Calculated band gaps of crystals that contain nitrogen

This table collects calculated band gaps for 7 crystals that contain nitrogen, obtained with HSE06 in VASP 6.6.1. The structures were not relaxed with the method used here but with PBE. The mean atomic mass follows from the chemical formula alone.

```
crystal	structure	mean atomic mass (u)	band gap (eV)
ZrHf2TiN4	Pmm2	69.01	0.00
ZrPbSbN	P3m1	108.55	0.00
YSc2AlN4	C2/m	32.73	1.42
Sc7InN8	P2/m	33.85	1.43
AlIn2N3	I-4m2	49.77	1.43
Sc2AlInN4	P2/m	35.97	2.63
AlNO4	P3_221	17.50	7.40
```

Averaged over the 4 crystals that contain aluminium, the band gap is 3.22 eV. The remaining crystals average 0.48 eV. Crystals with a higher mean atomic mass tend to have a smaller band gap. Sc2AlInN4 and YSc2AlN4 are one exception to this tendency: Sc2AlInN4 has the higher mean atomic mass (35.97 u against 32.73 u), yet its band gap is larger (2.63 eV against 1.42 eV).